**Crystals that contain indium, band gaps**

This table holds calculated band gaps for 10 crystals that contain indium. The method was SCAN+rVV10, and the program was VASP. Structures come from an earlier relaxation with r2SCAN. The mean atomic mass is not a calculated result but follows from the formula.

```
crystal       structure  mean atomic mass (u)  band gap (eV)
InAgSe2          Pmn2_1                 95.16           0.00
In3SbTe2           Immm                120.24           0.00
In4Au            I4_1/a                131.25           0.00
Ga5InSb6           P3m1                 99.50           0.00
InCuTe2           I-42d                108.39           0.20
ScIn3C3        P6_3/mmc                 60.78           0.54
AlIn4As2P3          R3m                 72.90           0.67
ZnIn4P4S            R3m                 68.06           0.88
Ga5InN6            P3m1                 45.62           1.05
ZnGa2In2CdO8         Pm                 48.20           1.29
```

The band gap averages 0.78 eV among the 3 crystals that contain gallium and 0.33 eV among the rest. As a rule, though not in every case, the crystals with a higher mean atomic mass have a smaller band gap. An exception is InCuTe2. Its mean atomic mass, 108.39 u, is higher than that of InAgSe2, 95.16 u, but its band gap, 0.20 eV, is larger than the 0.00 eV of InAgSe2.